### Calculated Poisson's ratio, bulk modulus, lattice parameter a and shear modulus for crystals of the CdI2 type

We calculated Poisson's ratio, bulk modulus, lattice parameter a and shear modulus for 12 crystals of the CdI2 type. The runs used rVV10 in the unnamed plane-wave code. Results are in the table.

\begin{tabular}{lrrrr}
\hline
crystal & Poisson's ratio & bulk modulus (GPa) & a (Å) & shear modulus (GPa) \\
\hline
SnCl2 & 0.32 & 20 & 4.289 & 8 \\
ZrTe2 & 0.23 & 30 & 4.015 & 20 \\
ZrSe2 & 0.24 & 35 & 3.822 & 23 \\
MgCl2 & 0.27 & 25 & 3.657 & 13 \\
PtS2 & 0.22 & 54 & 3.625 & 36 \\
WTe2 & 0.28 & 39 & 3.591 & 21 \\
MoTe2 & 0.27 & 40 & 3.583 & 21 \\
SiSe2 & 0.25 & 40 & 3.549 & 24 \\
MoSe2 & 0.26 & 48 & 3.351 & 27 \\
SiS2 & 0.23 & 46 & 3.327 & 30 \\
NiO2 & 0.26 & 79 & 2.843 & 46 \\
SiO2 & 0.25 & 91 & 2.714 & 55 \\
\hline
\end{tabular}

The lattice parameter a ranges from 2.714 Å for SiO2 to 4.289 Å for SnCl2. Crystals with a larger lattice parameter a mostly have a lower bulk modulus. PtS2 and SiSe2 do not fit. With 3.625 Å against 3.549 Å, PtS2 has the larger lattice parameter a. Its bulk modulus, 54 GPa, is nonetheless higher than that of SiSe2, 40 GPa. Mean lattice parameter a: 3.197 Å for the 3 crystals that contain silicon, 3.642 Å for the rest.